# Films that contain silver compared by band gap, ionisation energy and electron affinity

For a first look at films that contain silver, the table shows the band gap, ionisation energy and electron affinity of 6 of them, as calculated with PBE0@PBE in GPAW. The crystal structures themselves come from an earlier relaxation with r2SCAN, a separate method.

\begin{tabular}{lrrrrr}
\hline
crystal & crystal structure & film & band gap (eV) & ionisation energy (eV) & electron affinity (eV) \\
\hline
BaAgAs(11-20) & P6\_3/mmc & 9.0 Å & 1.57 & 4.1 & 2.5 \\
Ag3PS4(100) & Pmn2\_1 & 7.5 Å & 3.91 & 6.9 & 3.0 \\
TlAgSe(010) & Pnma & 9.2 Å & 2.52 & 5.7 & 3.2 \\
AgGaS2(110) & I-42d & 8.0 Å & 3.63 & 7.2 & 3.6 \\
AgCl(001) & rock salt & 16.6 Å & 3.25 & 7.1 & 3.8 \\
AgReO4(001) & I4\_1/a & 8.7 Å & 4.50 & 8.9 & 4.4 \\
\hline
\end{tabular}

The ionisation energy runs from 4.1 eV for BaAgAs(11-20) up to 8.9 eV for AgReO4(001). There is a tendency here: a larger electron affinity usually goes along with a higher ionisation energy. TlAgSe(010) and Ag3PS4(100) go against this. With 3.2 eV, TlAgSe(010) has the larger electron affinity (for Ag3PS4(100) it is 3.0 eV), but the ionisation energy of TlAgSe(010), 5.7 eV, is lower than that of Ag3PS4(100), 6.9 eV.